**Calculated density and mean nearest-neighbour distance of crystals of space group P2_12_12_1**

For 9 crystals of space group P2_12_12_1 we collect here the density and mean nearest-neighbour distance, obtained from calculations with PET-OMat-S in UPET 0.3.1. The mean atomic mass is included for reference. It comes from the formula, not from the calculations.

\begin{tabular}{lrrr}
\hline
crystal & density (g/cm³) & mean nearest-neighbour distance (Å) & mean atomic mass (u) \\
\hline
SiO2 & 2.174 & 1.6249 & 20 \\
NaAs & 3.263 & 2.7361 & 49 \\
Rb2Se5 & 3.683 & 2.7111 & 81 \\
Cs2Se5 & 3.842 & 2.7514 & 94 \\
Rb2SnO2 & 4.182 & 2.3811 & 64 \\
CsSb & 4.240 & 3.3670 & 127 \\
Ba3B2N4 & 4.551 & 1.8255 & 54 \\
TeO2 & 5.192 & 1.8991 & 53 \\
LuAgSe2 & 7.575 & 2.7321 & 110 \\
\hline
\end{tabular}

The mean nearest-neighbour distance and the mean atomic mass broadly go together: where the mean nearest-neighbour distance is larger, the mean atomic mass is usually higher as well. A counterexample is provided by NaAs and Rb2SnO2. With a mean nearest-neighbour distance of 2.7361 Å, NaAs lies above Rb2SnO2 at 2.3811 Å, but its mean atomic mass, at 49 u, is lower than the 64 u found for Rb2SnO2. The mean nearest-neighbour distance spans a range from 1.6249 Å for SiO2 to 3.3670 Å for CsSb.